Calculated effective electron mass, Poisson's ratio and lattice parameter b of crystals of space group P2 that contain oxygen

Below are 9 crystals of space group P2 that contain oxygen. The effective electron mass, Poisson's ratio and lattice parameter b shown for them are PBEsol results from the unnamed code.

```
crystal      electron mass (mₑ)  Poisson's ratio  b (Å)
Si3SnO8                     0.4            0.266   5.21
SiCO4                       0.6            0.212   4.38
Zr2Si3GeO12                 1.0            0.252   5.61
TaNbIn2O8                   1.1            0.331   5.80
MgHfTa2O8                   1.2            0.310   5.69
TaNbBi2O8                   1.3            0.311   5.61
MgTa2SiO8                   1.7            0.299   5.48
LuTa2InO8                   1.9            0.327   5.76
Sc2TaNbO8                   2.0            0.328   5.67
```

Put the lattice parameter b next to the Poisson's ratio. Where the lattice parameter b is larger, the Poisson's ratio is mostly higher as well. Zr2Si3GeO12 and MgTa2SiO8 break the pattern. The lattice parameter b of Zr2Si3GeO12 is larger: 5.61 Å against 5.48 Å. But its Poisson's ratio is lower: 0.252 against 0.299. Look at the 6 crystals that contain tantalum. On average their Poisson's ratio is 0.318. For the rest it is 0.243.